## Computed density and transverse speed of sound: crystals that contain yttrium

Below are density and transverse speed of sound of 8 crystals that contain yttrium. All values were calculated with vdW-DF-cx in SIESTA 5.4.2. Calculations of this kind leave open whether all these crystals can be made. Some exist only on paper.

```
crystal,density (g/cm³),transverse speed of sound (km/s)
Cs2NaYF6 (Fm-3m),4.348,2.1
YPt3 (Cu3Au type),16.526,2.3
LaYCl6 (P-6),3.719,2.4
YPb3 (Cu3Au type),10.418,1.1
YPbPS (P4/mmm),6.181,2.7
YIn3 (Cu3Au type),7.450,2.0
Rb2NaYF6 (Fm-3m),3.696,2.5
YAl3 (Cu3Au type),3.689,4.2
```

Of all crystals here, YAl3 has the highest transverse speed of sound and YPb3 the lowest. The density and the transverse speed of sound tend to move in opposite directions: a higher density mostly comes with a lower transverse speed of sound. An exception: YPt3 has a higher density than YIn3 (16.526 g/cm³ against 7.450 g/cm³), while its transverse speed of sound is higher (2.3 km/s against 2.0 km/s).